Crystals that contain tellurium: mean nearest-neighbour distance and effective hole mass

For 11 crystals that contain tellurium we ran rev-vdW-DF2 calculations in VASP 6.6.1. The table shows the resulting mean nearest-neighbour distance and effective hole mass. The mean atomic mass in the table is not a calculated result. It follows directly from the formula.

| crystal | mean nearest-neighbour distance (Å) | hole mass (mₑ) | mean atomic mass (u) |
|---|---|---|---|
| GeBiSbTe4 (C2/m) | 3.0116 | 0.06 | 130.54 |
| GeBiSbTe4 (R3m) | 3.0063 | 0.07 | 130.54 |
| Ge2BiAsTe5 (P3m1) | 2.9707 | 0.06 | 118.57 |
| Bi4Sb2Te3Se4S2 (P-1) | 2.8357 | 0.28 | 122.82 |
| Zn2PbTe3 (P3m1) | 2.7366 | 0.42 | 120.13 |
| Mo4Te7Se (P3m1) | 2.7016 | 1.60 | 113.00 |
| Sc2TeSe2 (R-3m) | 2.7005 | 0.26 | 75.09 |
| W2TeSe3 (C2/m) | 2.5760 | 1.06 | 122.03 |
| WMo3Te6S2 (Pm) | 2.5722 | 1.82 | 108.45 |
| Mo4Te2SeS5 (Cm) | 2.4716 | 1.11 | 73.19 |
| W2TeS3 (C2/m) | 2.4657 | 0.86 | 98.58 |

Crystals with a larger mean nearest-neighbour distance tend to have a smaller effective hole mass, though not in every case. Compare Mo4Te7Se with W2TeS3: Mo4Te7Se has a larger mean nearest-neighbour distance (2.7016 Å versus 2.4657 Å), and still its effective hole mass of 1.60 mₑ is larger than the 0.86 mₑ of W2TeS3.

Likewise, Zn2PbTe3 and Sc2TeSe2 do not follow the pattern. Although the mean nearest-neighbour distance of Zn2PbTe3 (2.7366 Å) is larger than that of Sc2TeSe2 (2.7005 Å), the effective hole mass of Zn2PbTe3 (0.42 mₑ) is larger than that of Sc2TeSe2 (0.26 mₑ). Averaged over the 3 crystals that contain molybdenum, the effective hole mass is 1.51 mₑ, compared with 0.38 mₑ for the rest.